# Calculation of c-axis product of resistivity and mean free path, c-axis Drude plasma energy and elastic constant C44 for crystals of space group P4/mmm that contain nitrogen

This table contains 6 crystals of space group P4/mmm that contain nitrogen. Their c-axis product of resistivity and mean free path, c-axis Drude plasma energy and elastic constant C44 were computed in Quantum ESPRESSO with PBE.

```
crystal  c-axis product of resistivity and mean free path (×10⁻¹⁶ Ω m²)  c-axis Drude plasma energy (eV)  C44 (GPa)
ZrHfN2                                                              6.7                             8.85      117.1
ZrTiN2                                                              6.4                             7.64      135.7
Zr2CN                                                              10.8                             6.26      160.5
HfTiCN                                                              9.9                             5.90      168.0
TiTaCN                                                              7.0                             7.36      165.5
Hf2CN                                                              10.9                             6.64      178.7
```

Of all entries, Hf2CN has the highest elastic constant C44, at 178.7 GPa, while ZrHfN2 has the lowest, at 117.1 GPa. A tendency is seen for the elastic constant C44 to rise with the c-axis product of resistivity and mean free path: a larger c-axis product of resistivity and mean free path mostly goes with a higher elastic constant C44. An exception is found in ZrHfN2 and ZrTiN2: the c-axis product of resistivity and mean free path of ZrHfN2 is larger (6.7 ×10⁻¹⁶ Ω m² against 6.4 ×10⁻¹⁶ Ω m²), yet its elastic constant C44 is lower (117.1 GPa against 135.7 GPa). The 3 crystals that contain zirconium have a mean elastic constant C44 of 137.8 GPa. For the others, the mean is 170.7 GPa.